Formation energy and density across crystals that contain sodium

Below are 7 crystals that contain sodium with their formation energy and density, each calculated with PBE+SOC using the unnamed plane-wave code.

```
crystal,structure,formation energy (eV/atom),density (g/cm³)
CsNaTe,P4/nmm,-0.733,3.4
NaLiTe,P4/nmm,-0.998,3.4
NaAuTe,P4/nmm,-0.410,7.5
NaCuTe,P4/nmm,-0.462,5.1
NaAuCl2,P3m1,-0.814,4.3
NaAgTe,P4/nmm,-0.540,5.5
NaCuCl2,P3m1,-1.057,2.7
```

The density tends to be higher where the formation energy is higher. One exception: CsNaTe has a higher formation energy than NaAuCl2 (-0.733 eV/atom against -0.814 eV/atom), while its density is lower (3.4 g/cm³ against 4.3 g/cm³). The density increases at every step of the series NaCuTe 5.1 g/cm³, NaAgTe 5.5 g/cm³, NaAuTe 7.5 g/cm³, where one element moves down a group.